The table below lists the elastic constant C11 and bulk modulus of 11 crystals that contain zinc, all calculated with Stillinger-Weber in LAMMPS.

```
crystal          structure  C11 (GPa)  bulk modulus (GPa)
Zn4TeSeS2              R3m     170.13               98.13
Zn4CdTe2Se3            R3m     118.98               66.83
Zn3Cd3TeSe3S2         P31m     112.58               64.75
Zn2CdSe3              P3m1     114.40               62.08
ZnHgS2                 R3m     131.46               86.79
ZnSe           zinc blende      92.64               62.51
Zn2Cd3Te3S2            R3m      89.22               57.38
ZnCd7Te8              P3m1      73.92               44.22
Zn6TeSe5                R3     115.10               70.10
Zn5Te4Se               R3m      96.21               60.99
Zn2TeSe              P-4m2     126.25               75.15
```

As a rule, though with exceptions, the elastic constant C11 is higher where the bulk modulus is higher. Compare Zn3Cd3TeSe3S2 and Zn2CdSe3: Zn3Cd3TeSe3S2 has a bulk modulus of 64.75 GPa and Zn2CdSe3 one of 62.08 GPa, so Zn3Cd3TeSe3S2 has the higher bulk modulus. Its elastic constant C11 is lower, though: 112.58 GPa for Zn3Cd3TeSe3S2, 114.40 GPa for Zn2CdSe3.